Using PySCF with revPBE, the electron affinity, ionisation energy and band gap were computed for 15 single layers. The table below summarises the results. Before these calculations, the structures had been relaxed using PBE.

<table>
<tr><th>crystal</th><th>electron affinity (eV)</th><th>ionisation energy (eV)</th><th>band gap (eV)</th></tr>
<tr><td>WMoSe4</td><td>3.580</td><td>5.07</td><td>1.492</td></tr>
<tr><td>WMoSe2S2</td><td>3.710</td><td>5.32</td><td>1.608</td></tr>
<tr><td>MoTeSe</td><td>3.752</td><td>4.92</td><td>1.169</td></tr>
<tr><td>W3MoS8</td><td>3.821</td><td>5.56</td><td>1.743</td></tr>
<tr><td>BiSb3Te6</td><td>3.875</td><td>4.51</td><td>0.638</td></tr>
<tr><td>WMoS4</td><td>3.940</td><td>5.63</td><td>1.687</td></tr>
<tr><td>WMo3S8</td><td>4.044</td><td>5.68</td><td>1.637</td></tr>
<tr><td>Pt3Se4S2</td><td>4.150</td><td>5.71</td><td>1.557</td></tr>
<tr><td>PtS2</td><td>4.294</td><td>6.13</td><td>1.833</td></tr>
<tr><td>CrI3</td><td>4.435</td><td>5.77</td><td>1.338</td></tr>
<tr><td>CrI2Cl</td><td>4.555</td><td>5.87</td><td>1.314</td></tr>
<tr><td>CrCl3</td><td>4.747</td><td>6.68</td><td>1.929</td></tr>
<tr><td>ZnHgCl4</td><td>4.934</td><td>7.45</td><td>2.517</td></tr>
<tr><td>ZrHf3Se8</td><td>5.050</td><td>5.71</td><td>0.657</td></tr>
<tr><td>ZrSn3Se8</td><td>5.895</td><td>6.11</td><td>0.214</td></tr>
</table>

Crystals with a larger electron affinity tended to have a higher ionisation energy as well. This tendency did not hold for ZrHf3Se8 and PtS2. Although ZrHf3Se8 had the larger electron affinity (5.050 eV against 4.294 eV), its ionisation energy of 5.71 eV was lower than the 6.13 eV of PtS2. Of the crystals in the table, ZrSn3Se8 had the largest electron affinity, at 5.895 eV, and WMoSe4 the smallest, at 3.580 eV.